Calculated distance to the site's neighbours and change in volume per atom of point defects in crystals that contain carbon

The table lists the distance to the site's neighbours and change in volume per atom of 8 point defects in crystals that contain carbon, as calculated with MACE-MPA-0 in MACE.

| crystal | crystal structure | defect | mean distance to neighbours (Å) | change in volume (%) |
|---|---|---|---|---|
| C | diamond | N-doped, cell of 32 atoms | 1.59 | 0.013 |
| HfTaC2 | R-3m | 12.5% N | 2.28 | -0.783 |
| Zr2HfCN2 | P3m1 | P-doped, cell of 24 atoms | 2.45 | 3.500 |
| VAlC2 | P6_3mc | 6.25% N | 1.96 | -0.698 |
| MoC | WC type | 12.5% Fe | 2.12 | -2.565 |
| Hf2CO | R-3m | Nb-doped, cell of 28 atoms | 2.33 | -0.363 |
| MgZrInC | P-6m2 | B-doped, cell of 32 atoms | 2.34 | 0.718 |
| Sn5C3 | P-43m | 16.7% Si | 2.59 | 6.368 |

Where the change in volume per atom is larger, the distance to the site's neighbours is usually larger too. An exception is seen for N-doped C and HfTaC2 with 12.5% N: N-doped C has the larger change in volume per atom of the two (0.013 % against -0.783 %), yet its distance to the site's neighbours is smaller (1.59 Å against 2.28 Å).